We calculated electron affinity, band gap and surface energy for 8 films with (11-20) faces that contain chlorine. The method was PBE, and the program was CP2K 2026.2.

```
crystal,crystal structure,film,electron affinity (eV),band gap (eV),surface energy (J/m²)
CuAgCl2(11-20),P3m1,7.9 Å,4.15,1.3,0.00
Ag2BrCl(11-20),R-3m,4.1 Å,3.76,2.9,0.10
Cd2AsCl(11-20),P3m1,6.7 Å,4.22,1.0,0.15
NaAgBrCl(11-20),R3m,4.1 Å,3.51,3.1,0.18
K2BrCl(11-20),R-3m,4.6 Å,1.68,4.2,0.21
K2NaCl3(11-20),P-3m1,8.6 Å,1.60,4.3,0.26
Li4PCl(11-20),R-3m,8.4 Å,2.62,1.5,0.40
Mg2PCl(11-20),P3m1,5.9 Å,4.17,1.0,0.71
```

- As a tendency, a larger band gap goes with a smaller electron affinity.
- The tendency does not hold for Ag2BrCl(11-20) and Li4PCl(11-20). Ag2BrCl(11-20) has a larger band gap (2.9 eV vs. 1.5 eV). Its electron affinity is nonetheless larger (3.76 eV vs. 2.62 eV).
- Averaged over the 3 crystals that contain silver, the electron affinity is 3.81 eV. The remaining crystals give 2.86 eV.